Listed: 9 crystals of space group Imm2 that contain tellurium, with their Debye temperature, lattice parameter a, shear modulus and band gap from PBEsol calculations in the unnamed code.

```
crystal     elastic Debye temperature (K)  a (Å)  shear modulus (GPa)  band gap (eV)
Hg3TeSeS                            142.5   4.38                13.55          0.000
Cd3TeSeS                            181.3   4.35                15.21          0.444
Zn4CdTe4Se                          216.4   4.29                22.28          0.987
Cu2GeTe3                            219.5   4.27                23.52          0.000
Cu2SiTe3                            238.5   4.21                25.94          0.000
Zn3Te2Se                            238.5   4.20                25.50          1.031
Ag2GeTeS2                           197.8   4.13                15.90          0.000
Zn4CdTeSe4                          238.2   4.09                23.84          0.622
Zn3TeSeS                            271.4   4.03                28.14          1.052
```

Debye temperature: maximum 271.4 K (Zn3TeSeS), minimum 142.5 K (Hg3TeSeS). In most cases, the crystal with the higher Debye temperature also has the higher shear modulus. The 4 crystals that contain zinc have a mean Debye temperature of 241.1 K, the others one of 195.9 K.